The table lists effective hole mass and band gap for 15 crystals of space group P3m1, calculated with PBE in SIESTA 5.4.2. Before these calculations, each structure was relaxed with PBEsol. The mean atomic mass column comes from the formula alone.

\begin{tabular}{lrrr}
\hline
crystal & mean atomic mass (u) & hole mass (mₑ) & band gap (eV) \\
\hline
MnCdTe2 & 105.64 & 0.253 & 0.41 \\
MgZnCd2O4 & 47.31 & 0.353 & 0.43 \\
Zn6Te2SeS3 & 68.55 & 0.316 & 0.62 \\
Zn5CdTe5Se & 96.36 & 0.296 & 0.65 \\
MgZnHgTe3 & 112.18 & 0.164 & 0.72 \\
Si7SnC8 & 25.71 & 0.600 & 0.76 \\
Y2GaBN4 & 39.30 & 1.784 & 0.82 \\
TiSi4C5 & 22.03 & 0.754 & 1.07 \\
Cu5AuI6 & 106.34 & 0.538 & 1.26 \\
Y2ScAlGa4N8 & 40.04 & 1.081 & 1.95 \\
ScBN2 & 20.95 & 0.984 & 1.98 \\
ZrHfGeO6 & 48.70 & 0.998 & 2.14 \\
Sc2GaBN4 & 28.31 & 0.629 & 2.55 \\
Al4GaBN6 & 22.71 & 0.824 & 3.68 \\
ZrSi2GeO8 & 29.00 & 1.808 & 4.09 \\
\hline
\end{tabular}

The largest effective hole mass belongs to ZrSi2GeO8, at 1.808 mₑ. The smallest effective hole mass belongs to MgZnHgTe3, at 0.164 mₑ. A larger band gap tends to go with a larger effective hole mass, with some exceptions. The trend does not hold for Sc2GaBN4 and Y2GaBN4. Sc2GaBN4 has the larger band gap, 2.55 eV against 0.82 eV, but its effective hole mass is smaller, 0.629 mₑ against 1.784 mₑ. The tendency fails for MgZnHgTe3 and MgZnCd2O4 too: although the band gap of MgZnHgTe3 (0.72 eV) is larger than that of MgZnCd2O4 (0.43 eV), its effective hole mass (0.164 mₑ) is smaller than that of MgZnCd2O4 (0.353 mₑ). The mean effective hole mass is 0.257 mₑ among the 4 crystals that contain tellurium and 0.941 mₑ among the others. The band gaps here, from PBE, are likely smaller than measured values.